### Volume per atom, density and lattice parameter b for crystals of space group P2/m

Calculations with PBE+D4 in CP2K gave the volume per atom, density and lattice parameter b shown here. The table contains 6 crystals of space group P2/m.

| crystal | volume per atom (Å³) | density (g/cm³) | b (Å) |
|---|---|---|---|
| CaCdBr4 | 30.49 | 4.28 | 4.10 |
| CaCdI4 | 37.48 | 4.87 | 4.33 |
| MgZnH4O4 | 8.25 | 3.17 | 3.22 |
| CaCdCl4 | 26.13 | 3.12 | 3.97 |
| AlCuCl4 | 20.76 | 3.10 | 3.46 |
| BiSbTe3 | 33.02 | 7.18 | 4.36 |

CaCdI4 has the largest volume per atom, with 37.48 Å³. MgZnH4O4 has the smallest, with 8.25 Å³. The lattice parameter b and the volume per atom tend to rise together. Where the lattice parameter b is larger, the volume per atom is mostly larger too. BiSbTe3 and CaCdI4 form an exception. The lattice parameter b of BiSbTe3 is 4.36 Å, against 4.33 Å for CaCdI4. The volume per atom of BiSbTe3 is 33.02 Å³, which is smaller than the 37.48 Å³ of CaCdI4. In the series CaCdCl4 26.13 Å³, CaCdBr4 30.49 Å³, CaCdI4 37.48 Å³, only one element changes, moving down its group. The volume per atom increases every time. Among the crystals, 3 contain calcium. Their mean volume per atom is 31.37 Å³, against 20.68 Å³ for the rest.